We run TASK calculations in VASP on 10 crystals that contain oxygen and collect their effective electron masses in the table below. The geometry comes from another method: we relax each crystal structure with r2SCAN before computing anything else. We don't compute the mean atomic mass. It follows directly from the chemical formula.

| crystal | mean atomic mass (u) | electron mass (mₑ) |
|---|---|---|
| Mg4Bi2O (I4/mmm) | 76 | 0.27 |
| InPO4 (I4_1/amd) | 35 | 0.40 |
| Al2GaAg3O6 (C2/m) | 45 | 0.51 |
| LaSeO (Cmce) | 78 | 0.51 |
| MgHgO2 (R-3m) | 64 | 0.55 |
| BaZrAl2O6 (P4/mmm) | 38 | 0.73 |
| V2MoO8 (Cmm2) | 30 | 1.04 |
| SrNiO3 (P6_3/mmc) | 39 | 1.61 |
| NbAlO4 (P2/c) | 31 | 1.65 |
| CaMgC2O6 (R-3) | 18 | 3.04 |

Effective electron mass and mean atomic mass tend to pull in opposite directions here: a larger effective electron mass usually comes with a lower mean atomic mass. Take MgHgO2 and InPO4. The effective electron mass of MgHgO2 is larger, 0.55 mₑ against 0.40 mₑ, but its mean atomic mass, 64 u, is higher than that of InPO4, 35 u. The effective electron mass runs from 0.27 mₑ for Mg4Bi2O up to 3.04 mₑ for CaMgC2O6.